**Lattice parameter c and longitudinal speed of sound in a set of crystals of space group R3c that contain oxygen**

For 10 crystals of space group R3c that contain oxygen, the table gives the lattice parameter c and longitudinal speed of sound. These values come from calculations with r2SCAN, carried out in the unnamed plane-wave code.

\begin{tabular}{lrr}
\hline
crystal & c (Å) & longitudinal speed of sound (km/s) \\
\hline
ScAlO3 & 13.1586 & 9.152 \\
ScGaO3 & 13.7529 & 7.743 \\
ScInO3 & 14.4631 & 7.090 \\
ZrCdO3 & 14.5189 & 6.514 \\
GaInO3 & 13.7993 & 6.480 \\
YGaO3 & 13.2810 & 6.450 \\
NaNbO3 & 13.7694 & 6.440 \\
NaTaO3 & 13.6218 & 5.961 \\
HfCdO3 & 14.3844 & 5.776 \\
NaBiO3 & 14.1672 & 5.229 \\
\hline
\end{tabular}

Of all the crystals listed, ZrCdO3 has the largest lattice parameter c (14.5189 Å) and ScAlO3 the smallest (13.1586 Å). We see no systematic link between the longitudinal speed of sound and the lattice parameter c among these crystals. The series ScAlO3 13.1586 Å, ScGaO3 13.7529 Å, ScInO3 14.4631 Å replaces one element by the next one down its group, and the lattice parameter c grows at every step.